Point defects in crystals that contain germanium: maximum shift of a host atom and outward shift of the neighbours

The table holds 10 point defects in crystals that contain germanium. It lists their maximum shift of a host atom and outward shift of the neighbours. UPET 0.3.1 was used to compute these with PET-OMat-S+D3(BJ).

| crystal | crystal structure | defect | max. shift of a host atom (Å) | mean outward shift of neighbours (Å) |
|---|---|---|---|---|
| MgGeN2 | P3m1 | Ge-on-Mg antisite, cell of 36 atoms | 0.17 | −0.1 |
| Si2GeN4 | Pm | N vacancy (site 3 of 8), cell of 27 atoms | 0.12 | −0.1 |
| Mg2GeSnO6 | R3 | O vacancy (site 2 of 2), cell of 39 atoms | 0.19 | 0.0 |
| Ba3Ge4 | Cmmm | Ba vacancy (site 2 of 5), cell of 27 atoms | 0.32 | 0.0 |
| SiGeSnN4 | Cm | Ge vacancy (6-fold site), cell of 27 atoms | 0.27 | 0.1 |
| Ca2Ge | I4/mmm | Ca vacancy, +1.5% biaxial strain in the (001) plane, cell of 23 atoms | 0.30 | 0.1 |
| MgGa2GeN4 | I-4 | Mg-on-Ge antisite, cell of 32 atoms | 0.15 | 0.2 |
| ZrGeO4 | Cmmm | Ge vacancy, cell of 23 atoms | 0.70 | 0.3 |
| Ge2CO2 | I-4m2 | Ge-on-C antisite, cell of 25 atoms | 0.34 | 0.3 |
| Si3Ge3N8 | Imm2 | Si vacancy (6-fold site), cell of 27 atoms | 0.64 | 0.4 |

The Ge vacancy in ZrGeO4 has the largest maximum shift of a host atom in the table, at 0.70 Å. The N vacancy in Si2GeN4 has the smallest, at 0.12 Å. Crystals with a larger maximum shift of a host atom mostly have a larger outward shift of the neighbours as well. This is a tendency, not a strict rule. An exception: the Ba vacancy in Ba3Ge4 has a maximum shift of a host atom of 0.32 Å, above the 0.15 Å of the Mg-on-Ge antisite in MgGa2GeN4. Its outward shift of the neighbours, 0.0 Å, is smaller than the 0.2 Å of the Mg-on-Ge antisite in MgGa2GeN4. Among the crystals here, 3 contain magnesium. For these, the maximum shift of a host atom averages 0.17 Å. For all others it averages 0.38 Å.